We calculate the volume per atom and density of 11 crystals of three elements. We use r2SCAN and run the calculations in VASP. The table below shows the results.

```
crystal      structure  volume per atom (Å³)  density (g/cm³)
TiWO4               Pc                 10.09              8.1
Zr3SnO8          I-42m                 11.42              6.3
TiTaN             P31m                 12.75             10.5
AlCoCu    half-Heusler                 14.18              5.8
Pd4SiGe           Pmmn                 14.57             10.0
WMo2O9            Cmmm                 14.97              4.8
Ga2PN             C2/m                 15.64              4.9
FeRu2Bi        Heusler                 15.82             12.3
Nb2W3Mo3          R-3m                 16.25             13.1
Al4AsP3            R3m                 21.05              2.7
HfPtSn    half-Heusler                 21.22             12.8
```

The volume per atom ranges from 10.09 Å³ for TiWO4 to 21.22 Å³ for HfPtSn. Compare the volume per atom with the density. No clear trend links them in this set. We compute density as mean atomic mass over volume per atom. Mass in u divided by volume in Å³, times 1.6605, gives g/cm³.